We calculated the mean nearest-neighbour distance and formation energy of 9 crystals of space group R3c that contain oxygen with r2SCAN in VASP 6.6.1. The results are collected in the table below.

```json
[
  {"crystal": "ScInO3", "mean nearest-neighbour distance (Å)": 2.08, "formation energy (eV/atom)": -2.838},
  {"crystal": "RuSbO3", "mean nearest-neighbour distance (Å)": 2.08, "formation energy (eV/atom)": -1.032},
  {"crystal": "NiSnO3", "mean nearest-neighbour distance (Å)": 2.04, "formation energy (eV/atom)": -1.598},
  {"crystal": "BiFeO3", "mean nearest-neighbour distance (Å)": 2.01, "formation energy (eV/atom)": -1.452},
  {"crystal": "Ag3AsO3", "mean nearest-neighbour distance (Å)": 1.98, "formation energy (eV/atom)": -0.669},
  {"crystal": "ScGaO3", "mean nearest-neighbour distance (Å)": 1.96, "formation energy (eV/atom)": -2.947},
  {"crystal": "Ag3AsO4", "mean nearest-neighbour distance (Å)": 1.91, "formation energy (eV/atom)": -0.773},
  {"crystal": "ScAlO3", "mean nearest-neighbour distance (Å)": 1.91, "formation energy (eV/atom)": -3.579},
  {"crystal": "Ag3PO4", "mean nearest-neighbour distance (Å)": 1.81, "formation energy (eV/atom)": -1.259}
]
```

Ag3AsO3 has the highest formation energy, -0.669 eV/atom. ScAlO3 has the lowest, -3.579 eV/atom. Knowing the mean nearest-neighbour distance of a crystal in this table does not tell us much about its formation energy. Consider the series ScAlO3 -3.579 eV/atom, ScGaO3 -2.947 eV/atom, ScInO3 -2.838 eV/atom. One element is replaced by the next one down the same group, and each time the formation energy increases.